### Films with (100) faces: mean nearest-neighbour distance, net spin moment per atom, surface energy and density of states near the Fermi level

What follows are the calculated mean nearest-neighbour distance, net spin moment per atom, surface energy and density of states near the Fermi level of 9 films with (100) faces. The method was PBE, and the program was Quantum ESPRESSO.

```
crystal        crystal structure    film  mean nearest-neighbour distance (Å)  net moment per atom (μB)  surface energy (J/m²)  DOS within 0.2 eV of the Fermi level (states/eV per atom)
FeCoB2(100)               Pmn2_1   9.0 Å                                1.933                      0.29                    3.0                                                        0.6
MnCoB2(100)               Pmn2_1   6.0 Å                                1.926                      0.53                    2.9                                                        0.5
CoRuSi2(100)                P2_1   9.2 Å                                2.316                      0.00                    2.3                                                        0.5
Fe2CoNi(100)               I-4m2   3.5 Å                                2.362                      2.13                    2.2                                                        1.0
Fe3Ni2(100)                 C2/m  11.6 Å                                2.392                      1.89                    2.1                                                        1.0
Fe3Co2Pd(100)               Cmmm   8.0 Å                                2.472                      2.12                    1.9                                                        0.9
LaCoSi(100)               P4/nmm   8.1 Å                                2.464                      0.00                    1.1                                                        0.6
MnCoAs2(100)              Pmn2_1   6.9 Å                                2.335                      0.75                    1.1                                                        0.6
VO2(100)                P4_2/mnm   4.6 Å                                1.800                      0.33                    0.6                                                        0.4
```

In most cases, the crystals with the larger net spin moment per atom also show the higher density of states near the Fermi level. MnCoB2(100) and LaCoSi(100) break the pattern. The net spin moment per atom of MnCoB2(100), 0.53 μB, is larger than the 0.00 μB of LaCoSi(100). Even so, its density of states near the Fermi level is lower: 0.5 states/eV per atom against 0.6 states/eV per atom.